The calculations cover 9 crystals of space group Immm. They were run with PBE in SIESTA. The table collects the resulting net spin moment per atom and degree of spin polarisation near the Fermi level.

\begin{tabular}{lrr}
\hline
crystal & net moment per atom (μB) & degree of spin polarisation (\%) \\
\hline
InCoAu2Sn2 & 0.2 & 50.02 \\
Hf2TiSe6 & 0.1 & 66.79 \\
Mn2Ru3 & 0.7 & 5.13 \\
Hf2TiS6 & 0.0 & 59.35 \\
Cs2TiAsP & 0.2 & 7.07 \\
Ti2CrN3 & 0.3 & 15.09 \\
Ca2Ni3O5 & 0.4 & 30.40 \\
Sr2MnO3 & 0.6 & 15.07 \\
Fe2CoPt & 2.0 & 71.06 \\
\hline
\end{tabular}

Compare the degree of spin polarisation near the Fermi level with the net spin moment per atom. No clear pattern connects the two in this table. The highest degree of spin polarisation near the Fermi level in the table is that of Fe2CoPt. The lowest is that of Mn2Ru3.